## Table: maximum zone-centre phonon frequency without LO shift, bulk modulus and band gap for crystals of three elements

The table lists 12 crystals of three elements. For each, the maximum zone-centre phonon frequency without LO shift, bulk modulus and band gap come from PBE calculations run in Quantum ESPRESSO. The band gaps from PBE are usually smaller than measured band gaps.

```
crystal	structure	max. phonon at Γ, no LO shift (cm⁻¹)	bulk modulus (GPa)	band gap (eV)
InB3N4	P-43m	981	260	3.421
CsPbCl3	cubic perovskite	120	22	2.201
MgTiO3	cubic perovskite	613	183	1.655
Y2InN3	Immm	496	155	1.274
Hf2SN2	P6_3/mmc	627	175	0.979
TaFeSb	half-Heusler	268	175	0.861
ScAlN2	P4/mmm	615	214	0.753
VCoSi	half-Heusler	358	192	0.563
CdPb2As2	Cmc2_1	162	37	0.422
Cd2TeSe	R3m	164	40	0.156
GaIn2Sb3	P3m1	188	38	0.000
ScRu3C	Pm-3m	520	239	0.000
```

On the whole, the bulk modulus is higher where the maximum zone-centre phonon frequency without LO shift is higher. An exception is Hf2SN2: its maximum zone-centre phonon frequency without LO shift is higher than that of ScRu3C (627 cm⁻¹ against 520 cm⁻¹), yet its bulk modulus is lower (175 GPa against 239 GPa). Averaged over the 4 crystals that contain nitrogen, the bulk modulus is 201 GPa, against 116 GPa for the rest. Of the crystals in the table, InB3N4 has the highest bulk modulus, 260 GPa, and CsPbCl3 the lowest bulk modulus, 22 GPa.